Below are the surface energy and mean nearest-neighbour distance of 12 films that contain nickel. Every value was computed with PET-OMat-S using UPET 0.3.1.

| crystal | crystal structure | film | surface energy (J/m²) | mean nearest-neighbour distance (Å) |
|---|---|---|---|---|
| ZnBe6Ni(11-20) | R-3m | 7.3 Å | 1.5 | 2.2016 |
| CoNi2Pt3(110) | P4/mmm | 3.8 Å | 2.1 | 2.5321 |
| Zn2Ni3Sn2(001) | C2/m | 4.7 Å | 0.9 | 2.4676 |
| CoNiSi2(100) | Pmn2_1 | 4.7 Å | 1.9 | 2.2424 |
| Co2Ni3Cu2(11-20) | R3m | 6.2 Å | 2.2 | 2.3976 |
| Ni3Mo2P(10-10) | P6_3/mmc | 8.1 Å | 2.3 | 2.3853 |
| NiS2(110) | Pa-3 | 7.8 Å | 0.5 | 2.1356 |
| HfCoNiSi2(100) | I-4m2 | 5.6 Å | 2.2 | 2.3379 |
| Ni2AgAu(010) | C2/m | 5.5 Å | 1.2 | 2.5162 |
| Ni4Mo(110) | I4/m | 4.1 Å | 2.6 | 2.4761 |
| Ni2RuSi6(001) | Immm | 17.5 Å | 1.5 | 2.3554 |
| NiPt(10-10) | R-3m | 4.7 Å | 1.9 | 2.4913 |

The surface energy is highest for Ni4Mo(110) and lowest for NiS2(110), at 2.6 J/m² and 0.5 J/m² respectively. There is no clear trend linking the surface energy to the mean nearest-neighbour distance in this set. The mean surface energy is 2.1 J/m² for the 4 crystals that contain cobalt and 1.6 J/m² for all the others.